**Single layers: effective electron mass and band gap**

Listed below are 14 single layers together with their effective electron mass and band gap. All values were calculated with GLLB-SC using GPAW 26.7.0. Prior to these calculations, the structures were relaxed with rev-vdW-DF2.

```
crystal      electron mass (mₑ)  band gap (eV)
Sn2BiSb3Te8                 0.1            1.1
GeSnBi4Te8                  0.1            1.3
BAs                         0.2            1.4
Si3H                        0.2            1.5
WS2                         0.3            2.5
In2BrCl                     0.4            4.1
W2Te3Se                     0.4            1.7
MoS2                        0.5            2.4
Mo2SeS3                     0.5            2.3
MoSe2                       0.5            2.1
ZnSnS2                      0.6            3.0
MoO3                        0.7            3.2
MgSnO2                      0.7            3.6
GeSiO3                      1.3            7.2
```

Of all crystals in the table, Sn2BiSb3Te8 has the smallest band gap (1.1 eV) and GeSiO3 the largest (7.2 eV). A tendency can be seen for the effective electron mass to be larger in crystals whose band gap is larger. This does not hold for every pair. WS2 has a larger band gap than MoSe2 (2.5 eV against 2.1 eV), but a smaller effective electron mass (0.3 mₑ against 0.5 mₑ). The mean band gap is 4.7 eV for the 3 crystals that contain oxygen and 2.1 eV for all others.